The table lists the minimum direct gaps of 9 crystals of space group I4/mcm that contain oxygen, as calculated with PBEsol in SIESTA. Prior to these calculations, the structures were relaxed with PBE. The mean atomic mass follows from the composition and is therefore not a calculated result.

| crystal | minimum direct gap (eV) | mean atomic mass (u) |
|---|---|---|
| ScAlO3 | 2.746 | 23.99 |
| ScGaO3 | 2.681 | 32.54 |
| YAlO3 | 3.623 | 32.78 |
| ScInO3 | 1.624 | 41.55 |
| SrZrO3 | 3.570 | 45.37 |
| SrSnO3 | 1.331 | 50.87 |
| LuScO3 | 2.648 | 53.58 |
| ScBiO3 | 1.179 | 60.39 |
| GaBiO3 | 1.373 | 65.34 |

- Among the crystals listed, YAlO3 has the largest minimum direct gap, at 3.623 eV, and ScBiO3 the smallest, at 1.179 eV.
- Crystals with a higher mean atomic mass tend to have a smaller minimum direct gap.
- An exception is formed by YAlO3 and ScAlO3: YAlO3 has the higher mean atomic mass (32.78 u against 23.99 u), yet its minimum direct gap is larger (3.623 eV against 2.746 eV).
- The minimum direct gap decreases at every step of the series ScAlO3 2.746 eV, ScGaO3 2.681 eV, ScInO3 1.624 eV, in which a single element moves down its group.